The volume per atom, formation energy and density of crystals of space group R-3

What follows is a table of 11 crystals of space group R-3 together with their volume per atom, formation energy and density. The values are not measured but calculated, using SevenNet-l3i5 as implemented in SevenNet 0.13.0. The mean atomic mass in the table is not a result of the calculations but follows directly from the chemical formula.

```
crystal    volume per atom (Å³)  formation energy (eV/atom)  mean atomic mass (u)  density (g/cm³)
NiMo6Te8                 23.294                     -0.1390                110.35            7.866
Ba2LaTaO6                16.597                     -3.0989                 69.05            6.908
NaNbO3                   13.471                     -2.4303                 32.78            4.040
LuInO3                   13.447                     -2.6003                 67.56            8.343
La2CdSiO6                12.761                     -2.7159                 51.43            6.692
La4Ti3O12                12.577                     -3.3502                 46.91            6.193
MgHfO3                   11.727                     -3.1772                 50.16            7.103
LuTiB2O6                 10.451                     -2.8677                 34.05            5.410
LiAsO3                   10.007                     -1.5709                 25.97            4.310
TaNbH2O6                  9.129                     -1.9063                 37.19            6.764
Li8SnO6                   9.110                     -1.8650                 18.01            3.284
```

A tendency can be seen between the two properties, in that a higher mean atomic mass usually comes with a higher density. The tendency does not hold everywhere. Compared with LuInO3, NiMo6Te8 has the higher mean atomic mass (110.35 u against 67.56 u) but a density that is lower, 7.866 g/cm³ against 8.343 g/cm³. The lower density of NiMo6Te8 may seem surprising, given that its atoms are heavier than those of LuInO3. The explanation lies wholly in the volume per atom, which is 23.294 Å³ for NiMo6Te8 and only 13.447 Å³ for LuInO3, and density is the mean atomic mass divided by this volume. The highest density in the table belongs to LuInO3 and the lowest to Li8SnO6, the two values being 8.343 g/cm³ and 3.284 g/cm³.